# Progress table: change in volume per atom, maximum gap near the Fermi level and distance to the site's neighbours of point defects in crystals that contain tellurium

The table below lists the change in volume per atom, maximum gap near the Fermi level and distance to the site's neighbours I have calculated so far for 12 point defects in crystals that contain tellurium, using rev-vdW-DF2 in CP2K 2026.2.

\begin{tabular}{lrrrrr}
\hline
crystal & crystal structure & defect & change in volume (\%) & max. gap near the Fermi level (eV) & mean distance to neighbours (Å) \\
\hline
Cs2Te3 & Cmc2\_1 & 12.5\% Ba & -3.11 & 0.408 & 3.6970 \\
PbTe & rock salt & Na-doped, cell of 32 atoms & -1.23 & 0.587 & 3.2780 \\
SnPbTeSe & R3m & 14.3\% Cl & 1.58 & 0.389 & 3.2351 \\
Ge2Sb2Te5 & P-3m1 & 12.5\% Sn & -0.68 & 0.275 & 3.1723 \\
Ge3SnTe3Se & Pm & In-doped, cell of 32 atoms & -0.78 & 0.304 & 3.1420 \\
SnBiSbTe4 & R3m & Ge-doped, cell of 28 atoms & -2.12 & 0.253 & 3.1152 \\
GeSb2Te4 & R3m & Na-doped, cell of 49 atoms & 0.12 & 0.252 & 3.0818 \\
Pb3TeSeS & P3m1 & P-doped, cell of 24 atoms & -3.00 & 0.329 & 3.0333 \\
In2TeSe & R3m & Bi-doped, cell of 28 atoms & 1.42 & 0.259 & 2.9271 \\
MoTe2 & P6\_3/mmc & W-doped, +1\% biaxial strain in the (0001) plane, cell of 24 atoms & 0.07 & 0.751 & 2.7540 \\
SnSb2Te4 & R-3m & 6.25\% P & -2.60 & 0.305 & 2.7135 \\
W2TeS3 & Pmn2\_1 & Br-doped, cell of 24 atoms & -1.79 & 0.539 & 2.6861 \\
\hline
\end{tabular}

SnPbTeSe with 14.3% Cl comes out with the largest change in volume per atom in the table, 1.58 %, while the smallest change in volume per atom, -3.11 %, belongs to Cs2Te3 with 12.5% Ba. In this table, the maximum gap near the Fermi level and the change in volume per atom show no clear connection. Ge-doped SnBiSbTe4 and Na-doped GeSb2Te4 have nearly the same maximum gap near the Fermi level (0.253 eV and 0.252 eV), yet their change in volume per atom differs clearly, at -2.12 % against 0.12 %.